### Band gap on the k-point mesh and maximum atomic spin moment of crystals of space group P2_1/c that contain fluorine

The band gap on the k-point mesh and maximum atomic spin moment listed here for 16 crystals of space group P2_1/c that contain fluorine are calculated values. We obtained them with r2SCAN in VASP 6.6.1. The crystal structures were relaxed beforehand with a different method, PBE+U. Zero stands for any gap under 0.1 eV.

\begin{tabular}{lrr}
\hline
crystal & gap on the k-point mesh (eV) & max. spin moment of an atom (μB) \\
\hline
Mn3FeF10 & 0.5 & 4.58 \\
RbK2FeF6 & 2.9 & 4.29 \\
MnZn2FeF10 & 1.6 & 4.28 \\
MnCd2FeF10 & 1.4 & 4.28 \\
CdFeF5 & 2.4 & 4.27 \\
FeSO3F & 1.6 & 4.17 \\
FeSeO3F & 2.0 & 4.16 \\
FeTeO3F & 1.9 & 4.15 \\
Mn3AgO2F6 & 0.3 & 3.99 \\
NaMnF4 & 1.5 & 3.78 \\
FeCuF3 & 0.7 & 3.68 \\
Na3CoF6 & 1.1 & 3.24 \\
CrSeO3F & 2.1 & 2.87 \\
NaCrF4 & 2.8 & 2.85 \\
LiNi3O2F6 & 0.2 & 1.87 \\
In2NiF8 & 1.9 & 1.78 \\
\hline
\end{tabular}

Knowing the band gap on the k-point mesh of a crystal in this table tells you little about its maximum atomic spin moment. Moving one element down a group of the periodic table gives FeSO3F 1.6 eV, FeSeO3F 2.0 eV, FeTeO3F 1.9 eV. Here the band gap on the k-point mesh shows no steady trend. The band gap on the k-point mesh ranges from 0.2 eV for LiNi3O2F6 to 2.9 eV for RbK2FeF6.